The table lists transverse speed of sound and formation energy for 10 crystals of space group P4/mmm, calculated at the SevenNet-l3i5 level with SevenNet 0.13.0.

| crystal | transverse speed of sound (km/s) | formation energy (eV/atom) |
|---|---|---|
| Sr2TiNbO6 | 3.93 | -2.957 |
| Sr2ZrNbO6 | 3.62 | -2.954 |
| Rb2Hf2O5 | 2.53 | -2.761 |
| Sr2HfNbO6 | 3.36 | -3.025 |
| ZnCdCu2O4 | 2.60 | -0.684 |
| TaCo2Cu | 2.38 | -0.166 |
| Cd3BN3 | 1.93 | 0.167 |
| Co2NiSn | 2.54 | -0.020 |
| Ca6GeSnO2 | 3.11 | -1.598 |
| Mg4GeSn | 2.17 | -0.217 |

A higher formation energy generally goes with a lower transverse speed of sound across these crystals. Compare ZnCdCu2O4 with Rb2Hf2O5: the formation energy is -0.684 eV/atom against -2.761 eV/atom, while the transverse speed of sound is 2.60 km/s against 2.53 km/s, so the transverse speed of sound of ZnCdCu2O4 is higher despite its higher formation energy. The mean transverse speed of sound is 3.64 km/s for the 3 crystals that contain strontium and 2.47 km/s for all others. Along Sr2TiNbO6 3.93 km/s, Sr2ZrNbO6 3.62 km/s, Sr2HfNbO6 3.36 km/s, where only one element changes down its group, the transverse speed of sound falls at each step.